**Calculated density, lattice parameter a and band gap of crystals with the zinc-blende structure that contain phosphorus**

Listed here are 7 crystals with the zinc-blende structure that contain phosphorus with their density, lattice parameter a and band gap, all calculated at the PBE level using VASP 6.6.1.

```
crystal	density (g/cm³)	a (Å)	band gap (eV)
AlP	2.3	5.505	1.628
ScP	2.4	5.933	1.620
GaP	4.0	5.504	1.578
BP	3.0	4.546	1.243
MoP	5.3	5.418	0.000
CrP	3.7	5.298	0.000
NbP	4.7	5.579	0.000
```

Crystals with a larger band gap tend to have a lower density. One exception is GaP, whose band gap of 1.578 eV is larger than the 1.243 eV of BP, whilst its density, 4.0 g/cm³, is higher than 3.0 g/cm³. The series BP 1.243 eV, AlP 1.628 eV, GaP 1.578 eV changes one element down a group, but the band gap neither rises nor falls throughout. As is usual with PBE, volumes come out a little large and densities a little low.